# Table of density of states near the Fermi level and Fermi velocity for crystals of the CsCl type

The table below gives the density of states near the Fermi level and Fermi velocity of 14 crystals of the CsCl type, as calculated with HSE06 in VASP 6.6.1. The calculations were done on structures that had previously been relaxed with r2SCAN. The mean atomic mass in the table was not calculated but follows from the formula of each crystal.

```json
[
  {"crystal": "NbPt", "mean atomic mass (u)": 144, "DOS within 0.2 eV of the Fermi level (states/eV per atom)": 1.04, "mean Fermi velocity (×10⁵ m/s)": 5.670},
  {"crystal": "TiPt", "mean atomic mass (u)": 121, "DOS within 0.2 eV of the Fermi level (states/eV per atom)": 0.89, "mean Fermi velocity (×10⁵ m/s)": 5.398},
  {"crystal": "VCr", "mean atomic mass (u)": 51, "DOS within 0.2 eV of the Fermi level (states/eV per atom)": 0.68, "mean Fermi velocity (×10⁵ m/s)": 6.820},
  {"crystal": "MnSi", "mean atomic mass (u)": 42, "DOS within 0.2 eV of the Fermi level (states/eV per atom)": 0.67, "mean Fermi velocity (×10⁵ m/s)": 6.011},
  {"crystal": "VMo", "mean atomic mass (u)": 73, "DOS within 0.2 eV of the Fermi level (states/eV per atom)": 0.50, "mean Fermi velocity (×10⁵ m/s)": 8.714},
  {"crystal": "CuPt", "mean atomic mass (u)": 129, "DOS within 0.2 eV of the Fermi level (states/eV per atom)": 0.39, "mean Fermi velocity (×10⁵ m/s)": 7.813},
  {"crystal": "AgPt", "mean atomic mass (u)": 151, "DOS within 0.2 eV of the Fermi level (states/eV per atom)": 0.38, "mean Fermi velocity (×10⁵ m/s)": 7.811},
  {"crystal": "AuSn", "mean atomic mass (u)": 158, "DOS within 0.2 eV of the Fermi level (states/eV per atom)": 0.36, "mean Fermi velocity (×10⁵ m/s)": 14.870},
  {"crystal": "CuSi", "mean atomic mass (u)": 46, "DOS within 0.2 eV of the Fermi level (states/eV per atom)": 0.31, "mean Fermi velocity (×10⁵ m/s)": 14.388},
  {"crystal": "GaPt", "mean atomic mass (u)": 132, "DOS within 0.2 eV of the Fermi level (states/eV per atom)": 0.31, "mean Fermi velocity (×10⁵ m/s)": 11.209},
  {"crystal": "HgO", "mean atomic mass (u)": 108, "DOS within 0.2 eV of the Fermi level (states/eV per atom)": 0.29, "mean Fermi velocity (×10⁵ m/s)": 2.029},
  {"crystal": "YAs", "mean atomic mass (u)": 82, "DOS within 0.2 eV of the Fermi level (states/eV per atom)": 0.28, "mean Fermi velocity (×10⁵ m/s)": 4.560},
  {"crystal": "AlPt", "mean atomic mass (u)": 111, "DOS within 0.2 eV of the Fermi level (states/eV per atom)": 0.26, "mean Fermi velocity (×10⁵ m/s)": 13.007},
  {"crystal": "CdO", "mean atomic mass (u)": 64, "DOS within 0.2 eV of the Fermi level (states/eV per atom)": 0.17, "mean Fermi velocity (×10⁵ m/s)": 1.414}
]
```

Within this table, the Fermi velocity gives no clear indication of the mean atomic mass. The highest Fermi velocity in the table is found for AuSn (14.870 ×10⁵ m/s), and the lowest for CdO (1.414 ×10⁵ m/s).